This entry gives the calculated surface energy, ionisation energy, minimum direct gap and mean nearest-neighbour distance for 9 films that contain sodium, obtained with PBEsol in GPAW.

\begin{tabular}{lrrrrrr}
\hline
crystal & crystal structure & film & surface energy (J/m²) & ionisation energy (eV) & minimum direct gap (eV) & mean nearest-neighbour distance (Å) \\
\hline
Cs2NaBr3(11-20) & P-3m1 & 9.5 Å & 0.14 & 5.53 & 3.87 & 3.1910 \\
NaI(110) & rock salt & 4.5 Å & 0.19 & 5.82 & 3.52 & 3.0162 \\
Na3Sb(0001) & P6\_3/mmc & 9.5 Å & 0.28 & 2.86 & 0.61 & 3.0815 \\
Na3PS4(001) & I-43m & 13.8 Å & 0.31 & 5.74 & 2.38 & 2.3448 \\
NaS(11-20) & P6\_3/mmc & 8.9 Å & 0.42 & 3.98 & 1.38 & 2.4516 \\
NaLi5P2(11-20) & P3m1 & 4.3 Å & 0.54 & 2.84 & 0.64 & 2.4679 \\
BaNa2S2(11-20) & P-3m1 & 6.8 Å & 0.57 & 4.23 & 2.14 & 2.8077 \\
NaF(110) & rock salt & 13.1 Å & 0.65 & 6.24 & 5.00 & 2.2790 \\
Na2ZnSnO4(010) & C2/m & 7.9 Å & 1.33 & 4.47 & 0.80 & 2.0843 \\
\hline
\end{tabular}

The table shows a tendency for the surface energy to be lower when the mean nearest-neighbour distance is larger. BaNa2S2(11-20) runs against this trend. Its mean nearest-neighbour distance is larger than that of Na3PS4(001) (2.8077 Å against 2.3448 Å), yet its surface energy is higher (0.57 J/m² against 0.31 J/m²). Cs2NaBr3(11-20) shows the largest mean nearest-neighbour distance in the table, at 3.1910 Å, while Na2ZnSnO4(010) shows the smallest mean nearest-neighbour distance, at 2.0843 Å.